We use GPAW with PBEsol to calculate the maximum shift of a host atom, gap between filled and empty levels and defect formation energy of 11 sulfur vacancies. The table shows the results.

```
crystal    crystal structure                                               defect  max. shift of a host atom (Å)  gap between filled and empty levels (eV)  defect formation energy (eV)
W3SeS5                     –     S vacancy (site 5 of 5), sheet, cell of 26 atoms                           0.08                                      1.22                         3.197
Rb2Li2SeS             P2_1/m                          S vacancy, cell of 23 atoms                           0.08                                      0.96                         4.545
Al2SeS                     –                   S vacancy, sheet, cell of 35 atoms                           0.25                                      1.21                         3.631
GaS                        –                   S vacancy, sheet, cell of 35 atoms                           0.29                                      1.11                         2.809
ZrSnSe2S2                 Cc            S vacancy (3-fold site), cell of 23 atoms                           0.45                                      0.00                         1.349
ZnS                 wurtzite                          S vacancy, cell of 35 atoms                           0.52                                      1.98                         2.131
Zn2GaCuS4              I-42m                          S vacancy, cell of 31 atoms                           0.63                                      1.21                         3.223
Cd6SeS5                 P3m1            S vacancy (site 1 of 5), cell of 35 atoms                           0.70                                      0.95                         2.804
Ga2TeS2               I4_1md                          S vacancy, cell of 29 atoms                           1.01                                      1.50                         2.103
BiSbS3                    C2  S vacancy (next to 1 Bi and 1 Sb), cell of 29 atoms                           1.53                                      0.73                         0.745
Na3AuS2                 R-3c                          S vacancy, cell of 23 atoms                           2.00                                      2.19                         2.752
```

With a defect formation energy of 2.804 eV for the S vacancy in Cd6SeS5 and 2.752 eV for the S vacancy in Na3AuS2, the two crystals are almost equal in this respect, yet the maximum shift of a host atom is 0.70 Å for the S vacancy in Cd6SeS5 and 2.00 Å for the S vacancy in Na3AuS2. Most crystals follow one pattern here: the higher the defect formation energy, the smaller the maximum shift of a host atom. The S vacancy in Cd6SeS5 does not follow this trend. Its defect formation energy is higher than that of the S vacancy in ZrSnSe2S2 (2.804 eV against 1.349 eV), but its maximum shift of a host atom is larger (0.70 Å against 0.45 Å). Each defect is neutral, and its energy refers to exchange of atoms with the pure elements.